# Comparing density, minimum optical phonon frequency and formation energy across crystals of three elements

This table covers 14 crystals of three elements. For each one it gives the density, minimum optical phonon frequency and formation energy. We calculated these with PET-MAD-S 1.6, using UPET.

\begin{tabular}{lrrrr}
\hline
crystal & structure & density (g/cm³) & min. optical phonon at Γ (cm⁻¹) & formation energy (eV/atom) \\
\hline
Sc2GeS & R-3m & 4.145 & 191 & -1.522 \\
TiSnC2 & P-4m2 & 5.409 & 183 & 0.230 \\
Hf5SiN8 & R-3m & 9.946 & 57 & -1.631 \\
CaZn2As2 & P-3m1 & 5.112 & 71 & -0.810 \\
Si5GeC2 & Cm & 3.250 & 165 & 0.429 \\
Sc3AlN4 & Pm-3m & 4.244 & -90 & -1.926 \\
GePb3C4 & R3m & 8.980 & 26 & 1.302 \\
BaNaF3 & cubic perovskite & 4.864 & 33 & -3.636 \\
Cs3RbF4 & Im-3m & 5.041 & -37 & -2.809 \\
Si3Ge3N8 & C2 & 4.750 & 184 & -0.671 \\
IrSiGe & P6\_3/mmc & 11.122 & -142 & 0.580 \\
LiGaPd2 & Heusler & 8.869 & 142 & -0.714 \\
Nb2WMo2 & C2/m & 11.186 & 119 & -0.042 \\
Y5Si3B & P6\_3/mcm & 4.400 & -34 & -0.653 \\
\hline
\end{tabular}

The minimum optical phonon frequency is highest for Sc2GeS, at 191 cm⁻¹. It is lowest for IrSiGe, at -142 cm⁻¹. For these crystals, the density does not follow the minimum optical phonon frequency in any clear way.

In the table, a negative phonon frequency stands for an imaginary frequency. An imaginary frequency means that the structure is not stable in this form.